## Calculated minimum direct gaps of crystals of space group Pm that contain sulfur

This table gives minimum direct gaps for 8 crystals of space group Pm that contain sulfur. Calculations done in FLEUR at the PBEsol level. Mean atomic mass here is a formula value, not an output of the runs.

| crystal | mean atomic mass (u) | minimum direct gap (eV) |
|---|---|---|
| Zn4SeS3 | 54.6 | 1.8 |
| Zn3CdSeS3 | 60.5 | 1.5 |
| Zn3HgS4 | 65.6 | 1.1 |
| Cd4SeS3 | 78.1 | 0.8 |
| GeSnS2 | 63.9 | 0.8 |
| Pb2TeS | 143.5 | 0.4 |
| Cd3HgSeS3 | 89.1 | 0.4 |
| Pb6Te2Se3S | 147.3 | 0.3 |

Where the minimum direct gap is larger, the mean atomic mass is mostly lower. Not all pairs follow. For Zn3HgS4, minimum direct gap is 1.1 eV and mean atomic mass is 65.6 u. For GeSnS2, minimum direct gap is 0.8 eV and mean atomic mass is 63.9 u. So the larger minimum direct gap comes with the higher mean atomic mass here. Average minimum direct gap: 1.5 eV over the 3 crystals that contain zinc, 0.5 eV over all others.